### Crystals that contain gallium: formation energy and volume per atom

Calculations with PBE+D3 in CP2K 2026.2 give the formation energy and volume per atom for the 10 crystals that contain gallium in the table below. The mean atomic mass is fixed by the composition, so it is given here without any calculation.

```
crystal      structure  formation energy (eV/atom)  volume per atom (Å³)  mean atomic mass (u)
AlGaInN3          P3m1                     −0.5587                12.645                 42.26
Ga2AsN             R3m                     −0.1180                17.198                 57.09
GaInP2          Pmc2_1                     −0.3400                23.216                 61.62
Al2Ga3Sb3P2        R3m                     −0.2755                25.735                 69.04
AlGaIn2As4       P-4m2                     −0.3105                26.022                 78.25
LiGa2AgTe4         I-4                     −0.4616                30.120                 95.58
GaTe             P-6m2                     −0.3892                31.306                 98.66
GaIn4Sb3As2         Cm                     −0.1805                31.847                104.41
GaInTe2            R3m                     −0.3607                33.765                109.94
GaIn2Sb3          C222                     −0.1296                33.771                110.77
```

Of all the crystals in the table, GaIn2Sb3 has the largest volume per atom, 33.771 Å³, and AlGaInN3 the smallest, 12.645 Å³. Every crystal stands at the same place whether we sort by mean atomic mass or by volume per atom. Splitting the table in two, we find a mean volume per atom of 31.730 Å³ for the 3 crystals that contain tellurium and of 24.348 Å³ for the rest.

Whether all of these crystals can be made is not something these calculations reveal. Some exist only on paper.